Here we have 12 crystals of space group P-43m that contain sulfur, and for each one the lattice parameter a and formation energy were calculated with PET-OMAD-S, using UPET.

| crystal | a (Å) | formation energy (eV/atom) |
|---|---|---|
| Li3NbS4 | 6.0236 | -1.123 |
| Be4SeS3 | 4.9128 | -1.027 |
| Na2Cd3S4 | 6.0530 | -0.712 |
| Hg4Te3S | 6.3607 | -0.131 |
| K3Li5S4 | 6.4704 | -1.042 |
| Hg4TeS3 | 6.0393 | -0.152 |
| Li3VS4 | 5.8968 | -1.094 |
| CaYCu3S4 | 5.7866 | -0.851 |
| Cs4SnS4 | 6.9166 | -1.027 |
| NbAg3S4 | 5.9548 | -0.473 |
| K7LiS4 | 7.1804 | -1.051 |
| Na3CaYS4 | 6.2137 | -1.353 |

In this table the lattice parameter a and the formation energy don't show any clear relation to each other.